**Formation energy, volume per atom and density of crystals of space group P-43m**

We have now calculated the formation energy, volume per atom and density for 9 crystals of space group P-43m, using PET-OMAD-S in UPET, and the results are collected in the table. We did not calculate the mean atomic mass. It is simply worked out from the formula.

```json
[
  {"crystal": "SiGeAs8C4", "formation energy (eV/atom)": 1.75, "volume per atom (Å³)": 69.9, "mean atomic mass (u)": 53.44, "density (g/cm³)": 1.269},
  {"crystal": "Ca4SiI4", "formation energy (eV/atom)": -1.00, "volume per atom (Å³)": 41.5, "mean atomic mass (u)": 77.33, "density (g/cm³)": 3.095},
  {"crystal": "K7NaSe4", "formation energy (eV/atom)": -1.07, "volume per atom (Å³)": 35.4, "mean atomic mass (u)": 51.05, "density (g/cm³)": 2.393},
  {"crystal": "Hg3PbSe4", "formation energy (eV/atom)": -0.20, "volume per atom (Å³)": 31.1, "mean atomic mass (u)": 140.61, "density (g/cm³)": 7.503},
  {"crystal": "Na5Li3Te4", "formation energy (eV/atom)": -0.91, "volume per atom (Å³)": 28.5, "mean atomic mass (u)": 53.85, "density (g/cm³)": 3.132},
  {"crystal": "Li3VS4", "formation energy (eV/atom)": -1.09, "volume per atom (Å³)": 25.6, "mean atomic mass (u)": 25.00, "density (g/cm³)": 1.620},
  {"crystal": "Nb2Cd3P4", "formation energy (eV/atom)": -0.07, "volume per atom (Å³)": 21.4, "mean atomic mass (u)": 71.88, "density (g/cm³)": 5.569},
  {"crystal": "MgCd7Si4", "formation energy (eV/atom)": 0.14, "volume per atom (Å³)": 21.4, "mean atomic mass (u)": 76.96, "density (g/cm³)": 5.983},
  {"crystal": "Li4Al4Si3Ge", "formation energy (eV/atom)": -0.23, "volume per atom (Å³)": 17.2, "mean atomic mass (u)": 24.38, "density (g/cm³)": 2.352}
]
```

The density is highest for Hg3PbSe4 and lowest for SiGeAs8C4, with values of 7.503 g/cm³ and 1.269 g/cm³. Where the mean atomic mass is higher, the density is usually higher too. A case that breaks the pattern is SiGeAs8C4 next to Li4Al4Si3Ge. Its mean atomic mass is higher, 53.44 u compared with 24.38 u, and still its density is lower, 1.269 g/cm³ compared with 2.352 g/cm³. SiGeAs8C4 has the heavier atoms, yet it is the less dense of the two. The reason is that its atoms take up more room, with a volume per atom of 69.9 Å³ against 17.2 Å³ for Li4Al4Si3Ge. The same happens with Ca4SiI4 and Nb2Cd3P4. At 77.33 u, Ca4SiI4 has the higher mean atomic mass (71.88 u for Nb2Cd3P4), and still its density of 3.095 g/cm³ is lower than the 5.569 g/cm³ found for Nb2Cd3P4. The lower density of Ca4SiI4 comes entirely from how much space its atoms need. Its volume per atom is 41.5 Å³, against 21.4 Å³ for Nb2Cd3P4, which outweighs the heavier atoms of Ca4SiI4. Ca4SiI4 and MgCd7Si4 have almost the same mean atomic mass (77.33 u and 76.96 u), but their density differs clearly, 3.095 g/cm³ against 5.983 g/cm³. If we take only the 3 crystals that contain lithium, their mean density is 2.368 g/cm³, while the rest of the table averages 4.302 g/cm³.